**Crystals of space group P-3m1: computed elastic constant C11 and Debye temperature**

For 7 crystals of space group P-3m1, elastic constant C11 and Debye temperature were calculated with MACE-MPA-0 in MACE 0.3.16. The table sums up what came out.

<table>
<tr><th>crystal</th><th>C11 (GPa)</th><th>elastic Debye temperature (K)</th></tr>
<tr><td>Ba2Sr7</td><td>23</td><td>105.13</td></tr>
<tr><td>Ni3AuSn2</td><td>203</td><td>228.30</td></tr>
<tr><td>YGaCu2O4</td><td>142</td><td>333.47</td></tr>
<tr><td>AlGa2InO6</td><td>268</td><td>529.61</td></tr>
<tr><td>Ti2MoN3</td><td>415</td><td>616.71</td></tr>
<tr><td>TaMo3N4</td><td>659</td><td>643.94</td></tr>
<tr><td>Ca2MgO3</td><td>210</td><td>671.83</td></tr>
</table>

In most cases a higher elastic constant C11 goes along with a higher Debye temperature. The trend breaks for Ti2MoN3 and Ca2MgO3. With 415 GPa against 210 GPa, the elastic constant C11 of Ti2MoN3 is higher, while its Debye temperature of 616.71 K is lower than the 671.83 K of Ca2MgO3. For elastic constant C11, the range runs from 23 GPa for Ba2Sr7 up to 659 GPa for TaMo3N4.